We calculated the density of states near the Fermi level, Poisson's ratio, longitudinal speed of sound and transverse speed of sound of 6 crystals that contain oxygen using PBEsol as implemented in VASP 6.6.1, and the results are collected in the following table.

\begin{tabular}{lrrrrr}
\hline
crystal & structure & DOS within 0.2 eV of the Fermi level (states/eV per atom) & Poisson's ratio & longitudinal speed of sound (km/s) & transverse speed of sound (km/s) \\
\hline
Ba2TiNbO6 & Fm-3m & 0.22 & 0.2516 & 7.1 & 4.06 \\
Cr3GaO & Pm-3m & 0.96 & 0.2867 & 7.4 & 4.06 \\
BaCrO3 & cubic perovskite & 0.69 & 0.2924 & 6.7 & 3.61 \\
HfSiO & P4/nmm & 0.17 & 0.2427 & 6.0 & 3.50 \\
K2TaBiO6 & Amm2 & 0.27 & 0.2151 & 5.6 & 3.39 \\
Ba2PdO3 & Immm & 0.15 & 0.2947 & 4.8 & 2.61 \\
\hline
\end{tabular}

Of all entries, Cr3GaO shows the highest longitudinal speed of sound, 7.4 km/s, and Ba2PdO3 the lowest, 4.8 km/s. The transverse speed of sound and the longitudinal speed of sound tend to increase together, so that crystals whose transverse speed of sound is higher mostly show a higher longitudinal speed of sound.